For 10 single layers, the ionisation energy and mean nearest-neighbour distance were calculated with PBE, using VASP 6.6.1. The results are collected in the table that follows.

```
crystal     ionisation energy (eV)  mean nearest-neighbour distance (Å)
TiS3                          5.36                                2.254
HfSnSeS3                      6.42                                2.582
CrI2Cl                        5.89                                2.556
Hf6TeSeS10                    5.66                                2.566
MgO                           4.92                                1.999
SbAsN2                        4.88                                1.953
SrSbSe3                       6.07                                2.657
TiCl3                         5.18                                2.427
Si5C3                         4.84                                1.862
NiAsS3                        5.10                                2.320
```

The spread in mean nearest-neighbour distance is bounded by Si5C3, at 1.862 Å, and SrSbSe3, at 2.657 Å. A higher ionisation energy usually goes along with a larger mean nearest-neighbour distance, although the pattern is not strict. One departure from the rule concerns TiS3 and TiCl3. Although TiS3 has the higher ionisation energy (5.36 eV, compared with 5.18 eV), its mean nearest-neighbour distance of 2.254 Å is smaller than the 2.427 Å of TiCl3.